Crystals that contain oxygen: refractive index, band gap and birefringence

Below are the refractive index, band gap and birefringence for 13 crystals that contain oxygen. All values were calculated with r2SCAN+D3(BJ)-ATM using the unnamed code. The crystal structures were relaxed beforehand with r2SCAN, a different method from the one used for these values. Calculations of this kind do not show whether all of these crystals can be made, and some of them exist only on paper.

```
crystal    structure  long-wavelength refractive index  band gap (eV)  birefringence, extraordinary less ordinary index
LaCuO2          R-3m                              2.14            2.7                                            -0.138
NaZr2BiO6         R3                              2.18            3.7                                            -0.100
Sc2AlInO6         R3                              2.02            4.5                                            -0.053
Y2O3           P-3m1                              2.03            4.7                                            -0.050
Ac2BrClO2       P4mm                              1.98            4.8                                            -0.038
AcClO         P4/nmm                              1.94            4.8                                            -0.036
Ga2O3           R-3c                              2.00            3.6                                            -0.030
Ba3P2O8         R-3m                              1.76            5.9                                            -0.006
TiSiO4         F-43m                              1.57            4.6                                             0.000
Sr2ZrTiO6       I4/m                              2.20            3.1                                             0.015
Ba3As2O8        R-3m                              1.81            5.2                                             0.017
Ba3Ta2O8        R-3m                              1.86            5.2                                             0.031
Sr3Ta2O8        R-3m                              1.83            4.9                                             0.034
```

Of all the crystals listed, Sr2ZrTiO6 has the highest refractive index (2.20) and TiSiO4 the lowest (1.57). On the whole, the refractive index is lower where the band gap is larger.

Compare Ba3Ta2O8 with TiSiO4. The band gap of Ba3Ta2O8 is larger (5.2 eV against 4.6 eV), while its refractive index is higher (1.86 against 1.57). Likewise, Y2O3 does not fit the pattern when set beside Ga2O3. Its band gap is larger (4.7 eV against 3.6 eV), yet the refractive index of Y2O3 is higher than that of Ga2O3, 2.03 against 2.00. Splitting the table, the 3 crystals that contain barium give a mean refractive index of 1.81 and the remaining ones 1.99.